# Minimum direct gap, mean nearest-neighbour distance and density for crystals that contain germanium, as calculated

For 10 crystals that contain germanium, the table gives the minimum direct gap, mean nearest-neighbour distance and density. These are calculated values, obtained with rev-vdW-DF2 in CP2K 2026.2.

```
crystal      structure  minimum direct gap (eV)  mean nearest-neighbour distance (Å)  density (g/cm³)
GeS               Pnma                    1.311                                2.487             4.08
SiGe2             Imma                    0.430                                2.437             4.23
ZrSiGe4N8         C2/m                    0.635                                1.943             5.76
GeO2            P6_422                    2.927                                1.754             3.48
Si3Ge             Imm2                    0.709                                2.378             3.08
GeN2              Pa-3                    2.539                                1.659             6.24
Ge3N4            I-43d                    1.526                                1.872             5.55
Sc2GeTe2Se2       Imm2                    0.365                                2.722             5.11
Ge3SnTeSe3          Pm                    0.567                                2.680             5.34
GeSnSe2         Pmc2_1                    0.888                                2.661             5.47
```

As a rule of thumb, a larger minimum direct gap goes with a smaller mean nearest-neighbour distance in this table, with some exceptions. One exception: GeS has a larger minimum direct gap than ZrSiGe4N8 (1.311 eV against 0.635 eV), while its mean nearest-neighbour distance is larger (2.487 Å against 1.943 Å). Likewise, GeSnSe2 has a larger minimum direct gap than SiGe2 (0.888 eV and 0.430 eV), while its mean nearest-neighbour distance is larger: 2.661 Å for GeSnSe2 and 2.437 Å for SiGe2.

Keep in mind that such calculations cannot show whether every one of these crystals can be made, and some are known only on paper.